Calculations with PBEsol in the unnamed code were carried out for 8 crystals that contain iodine, and the resulting refractive index, effective hole mass and mean nearest-neighbour distance are tabulated below.

\begin{tabular}{lrrr}
\hline
crystal & long-wavelength refractive index & hole mass (mₑ) & mean nearest-neighbour distance (Å) \\
\hline
K3I2Cl (P-3m1) & 1.676 & 1.1 & 3.337 \\
K4IBr2Cl (I4/mmm) & 1.731 & 0.8 & 3.447 \\
K4I3Cl (Im-3m) & 1.790 & 0.7 & 3.580 \\
K2Na3I5 (I4/mmm) & 1.798 & 1.1 & 3.207 \\
Cs2PtI2Cl2 (Cmmm) & 1.852 & 1.7 & 2.730 \\
K2Li3TlI3Br3 (Cm) & 1.979 & 0.9 & 2.979 \\
Tl2ICl (Amm2) & 2.546 & 0.3 & 3.084 \\
Bi2IBrO2 (Pmn2\_1) & 2.734 & 1.5 & 2.499 \\
\hline
\end{tabular}

The highest refractive index in the table is found for Bi2IBrO2 (2.734), the lowest for K3I2Cl (1.676). A tendency is seen for the mean nearest-neighbour distance to be smaller in crystals whose refractive index is higher. K4I3Cl does not follow this tendency. Compared with K3I2Cl, it has the higher refractive index (1.790 against 1.676), but the larger mean nearest-neighbour distance (3.580 Å against 3.337 Å). The 5 crystals that contain potassium have a mean refractive index of 1.795, the others one of 2.377.